The table below lists the bulk modulus, shear modulus, mean nearest-neighbour distance and minimum optical phonon frequency of 10 crystals that contain aluminium, calculated with SevenNet-0 in SevenNet.

```
crystal     structure  bulk modulus (GPa)  shear modulus (GPa)  mean nearest-neighbour distance (Å)  min. optical phonon at Γ (cm⁻¹)
YAlO3             R3m               168.6                 68.4                                1.951                           184.67
YAlGaN3          P2_1               148.2                 60.6                                1.971                           127.21
AlGa2PN2        I-4m2               108.8                 43.8                                2.042                           103.41
AlAgSeO           R3m                54.1                 16.7                                2.357                            35.52
Al2CoPtRu2       P4mm               197.7                 43.1                                2.512                            66.06
LuMn2AlAs        I4mm                92.0                 24.5                                2.522                            95.28
ZrAl8Co4       I4/mmm               131.6                 47.4                                2.522                            87.63
Al2RhRu        P4/mmm               188.8                 57.5                                2.578                            67.18
AlCuTe2        Pmn2_1                48.2                 15.6                                2.583                            42.88
Ti3Al8W          Amm2               105.3                 14.5                                2.707                            60.29
```

Reading down the mean nearest-neighbour distance column, the largest value is that of Ti3Al8W, 2.707 Å, and the smallest value is that of YAlO3, 1.951 Å. A higher shear modulus mostly goes with a smaller mean nearest-neighbour distance in this table. An exception: Al2RhRu has a higher shear modulus than AlAgSeO (57.5 GPa and 16.7 GPa), but the mean nearest-neighbour distance of Al2RhRu, 2.578 Å, is larger than that of AlAgSeO, 2.357 Å.